## Results for crystals of space group C2/m: minimum direct gap, isotopically pure lattice thermal conductivity at 300 K and maximum zone-centre phonon frequency without LO shift

For 10 crystals of space group C2/m, the minimum direct gap, isotopically pure lattice thermal conductivity at 300 K and maximum zone-centre phonon frequency without LO shift were computed at the r2SCAN level in the unnamed plane-wave code and are listed here.

\begin{tabular}{lrrr}
\hline
crystal & minimum direct gap (eV) & lattice thermal conductivity at 300 K, single isotopes (W/(m K)) & max. phonon at Γ, no LO shift (cm⁻¹) \\
\hline
NbAlO4 & 4.267 & 16.7 & 935.1 \\
NbGaO4 & 4.303 & 9.1 & 919.2 \\
NbInO4 & 4.294 & 6.7 & 895.9 \\
Ba2Nb2O7 & 4.824 & 1.9 & 890.2 \\
Ca2Nb2O7 & 4.672 & 4.7 & 879.3 \\
Sc2AlIn2N5 & 2.043 & 6.1 & 646.2 \\
Y2Sc2InN5 & 1.595 & 6.1 & 602.1 \\
YSc2In2N5 & 1.877 & 8.2 & 593.0 \\
Si4Ge & 1.111 & 64.4 & 505.2 \\
Si4Sn & 0.631 & 42.4 & 494.3 \\
\hline
\end{tabular}

On the whole, the isotopically pure lattice thermal conductivity at 300 K tended to be lower where the minimum direct gap was larger. Comparing NbGaO4 with Y2Sc2InN5 gave an exception. NbGaO4 had a larger minimum direct gap, 4.303 eV against 1.595 eV, and still an isotopically pure lattice thermal conductivity at 300 K that was higher, 9.1 W/(m K) against 6.1 W/(m K).

Averaged over the 5 crystals that contain niobium, the isotopically pure lattice thermal conductivity at 300 K was 7.8 W/(m K). For the remaining crystals the mean was 25.4 W/(m K). In the series NbAlO4 16.7 W/(m K), NbGaO4 9.1 W/(m K), NbInO4 6.7 W/(m K), where one element moved down its group, the isotopically pure lattice thermal conductivity at 300 K decreased at every step. Si4Ge came out with the highest isotopically pure lattice thermal conductivity at 300 K, 64.4 W/(m K), while Ba2Nb2O7 had the lowest isotopically pure lattice thermal conductivity at 300 K, 1.9 W/(m K).